**Table of band gap and ionisation energy for films with (11-20) faces**

Calculations with r2SCAN in VASP 6.6.1 give the band gap and ionisation energy of the 18 films with (11-20) faces shown in the table. Structural relaxation preceded the calculations and was done with LDA.

| crystal | crystal structure | film | band gap (eV) | ionisation energy (eV) |
|---|---|---|---|---|
| Mg2SeS(11-20) | R3m | 14.2 Å | 3.6 | 6.512 |
| MgZn3CdS5(11-20) | R3m | 3.8 Å | 3.1 | 6.284 |
| LiNbO3(11-20) | R3c | 7.6 Å | 3.1 | 7.408 |
| NaLuS2(11-20) | R-3m | 7.6 Å | 3.0 | 5.324 |
| MgZnO2(11-20) | R3m | 6.4 Å | 2.4 | 5.619 |
| Hg2TeSe(11-20) | P3m1 | 4.4 Å | 1.8 | 5.374 |
| LiBSe2(11-20) | P3m1 | 8.8 Å | 1.6 | 4.645 |
| Al2AsP(11-20) | P3m1 | 5.9 Å | 1.4 | 5.812 |
| AlGa2Sb3(11-20) | P3m1 | 4.3 Å | 1.4 | 5.103 |
| YScAlN3(11-20) | P3m1 | 9.5 Å | 1.3 | 3.194 |
| Pb3TeSeS(11-20) | P3m1 | 8.6 Å | 1.3 | 4.806 |
| InSb(11-20) | wurtzite | 11.4 Å | 1.2 | 4.891 |
| Ba2PCl(11-20) | R-3m | 11.4 Å | 1.0 | 3.012 |
| LiZnSb(11-20) | P6_3mc | 8.7 Å | 0.9 | 4.120 |
| NaSnP(11-20) | P6_3mc | 3.8 Å | 0.8 | 3.903 |
| SrAgAs(11-20) | P6_3/mmc | 8.9 Å | 0.6 | 3.699 |
| Ga2In2As3P(11-20) | R3m | 6.1 Å | 0.5 | 5.223 |
| TiClF(11-20) | P6_3/mmc | 8.1 Å | 0.5 | 4.276 |

Crystals with a higher ionisation energy generally have a larger band gap. Although the ionisation energy of Ga2In2As3P(11-20) is higher than that of YScAlN3(11-20) (5.223 eV against 3.194 eV), its band gap is smaller (0.5 eV against 1.3 eV). TiClF(11-20) and Ba2PCl(11-20) also depart from the tendency: TiClF(11-20) has the higher ionisation energy (4.276 eV against 3.012 eV), yet its band gap is smaller (0.5 eV against 1.0 eV).